Crystals that contain titanium, calculated density of states near the Fermi level and shear modulus

The density of states near the Fermi level and shear modulus shown here for 13 crystals that contain titanium are calculated values. VASP 6.6.1 was used, with PBEsol as the method.

```json
[
  {"crystal": "TiTa2 (Cmcm)", "DOS within 0.2 eV of the Fermi level (states/eV per atom)": 1.7, "shear modulus (GPa)": 29.35},
  {"crystal": "Ti2TaMo3 (Cmmm)", "DOS within 0.2 eV of the Fermi level (states/eV per atom)": 1.1, "shear modulus (GPa)": 57.17},
  {"crystal": "Ti2Ni3S2 (R-3m)", "DOS within 0.2 eV of the Fermi level (states/eV per atom)": 0.9, "shear modulus (GPa)": 60.67},
  {"crystal": "TiMo3 (P2/m)", "DOS within 0.2 eV of the Fermi level (states/eV per atom)": 0.8, "shear modulus (GPa)": 89.83},
  {"crystal": "TiMo2 (cubic Laves)", "DOS within 0.2 eV of the Fermi level (states/eV per atom)": 0.6, "shear modulus (GPa)": 67.34},
  {"crystal": "TiAlN2 (P-4m2)", "DOS within 0.2 eV of the Fermi level (states/eV per atom)": 0.6, "shear modulus (GPa)": 83.44},
  {"crystal": "HfTi2VN4 (Pmm2)", "DOS within 0.2 eV of the Fermi level (states/eV per atom)": 0.5, "shear modulus (GPa)": 152.96},
  {"crystal": "TiNb3N4 (Pm-3m)", "DOS within 0.2 eV of the Fermi level (states/eV per atom)": 0.5, "shear modulus (GPa)": 161.89},
  {"crystal": "Ti4AlSiN2 (P-6m2)", "DOS within 0.2 eV of the Fermi level (states/eV per atom)": 0.5, "shear modulus (GPa)": 121.01},
  {"crystal": "TiPt3 (Cu3Au type)", "DOS within 0.2 eV of the Fermi level (states/eV per atom)": 0.4, "shear modulus (GPa)": 125.79},
  {"crystal": "TiInFeCo (F-43m)", "DOS within 0.2 eV of the Fermi level (states/eV per atom)": 0.3, "shear modulus (GPa)": 94.48},
  {"crystal": "TiBeSi (P6_3/mmc)", "DOS within 0.2 eV of the Fermi level (states/eV per atom)": 0.3, "shear modulus (GPa)": 109.41},
  {"crystal": "ZrHfTi2N4 (Pmm2)", "DOS within 0.2 eV of the Fermi level (states/eV per atom)": 0.3, "shear modulus (GPa)": 156.46}
]
```

Shear modulus and density of states near the Fermi level tend to run in opposite directions: where the shear modulus is higher, the density of states near the Fermi level is mostly lower. An exception is found for HfTi2VN4 and TiInFeCo: the shear modulus of HfTi2VN4 is higher (152.96 GPa against 94.48 GPa), yet its density of states near the Fermi level is higher (0.5 states/eV per atom against 0.3 states/eV per atom). The mean shear modulus is 135.15 GPa for the 5 crystals that contain nitrogen and 79.25 GPa for all others.